Crystals of space group C2 that contain oxygen: Poisson's ratio and density

We calculate the Poisson's ratio and density of 15 crystals of space group C2 that contain oxygen with MACE-MPA-0, using MACE, and collect the results in the table below. The column for mean atomic mass comes from the formula alone.

| crystal | mean atomic mass (u) | Poisson's ratio | density (g/cm³) |
|---|---|---|---|
| Ti2SiGeO8 | 27 | 0.253 | 2.2 |
| Si3SeO8 | 24 | 0.037 | 2.7 |
| Ti2GeO6 | 29 | 0.160 | 2.7 |
| GeC2O6 | 21 | 0.244 | 3.7 |
| ScGaSi2O7 | 26 | 0.306 | 3.8 |
| Na8TiSn3O12 | 32 | 0.234 | 4.4 |
| Mg2Zn3CdO6 | 38 | 0.351 | 4.8 |
| Y3Ta2Al3O14 | 42 | 0.331 | 5.0 |
| SrCaAg4O4 | 62 | 0.392 | 5.6 |
| LuSc5Ta2O14 | 45 | 0.267 | 6.2 |
| TaNb3Ga4O16 | 41 | 0.332 | 6.2 |
| LaY3Ta2Nb2O16 | 50 | 0.311 | 6.4 |
| La3Y3Ta2O14 | 58 | 0.261 | 6.6 |
| Zn2HgO3 | 63 | 0.381 | 7.4 |
| ZrHf5O2 | 127 | 0.338 | 12.2 |

The table shows a tendency for mean atomic mass and Poisson's ratio to rise together. Compare La3Y3Ta2O14 with Mg2Zn3CdO6: La3Y3Ta2O14 has the higher mean atomic mass, 58 u against 38 u, while its Poisson's ratio of 0.261 is lower than the 0.351 of Mg2Zn3CdO6.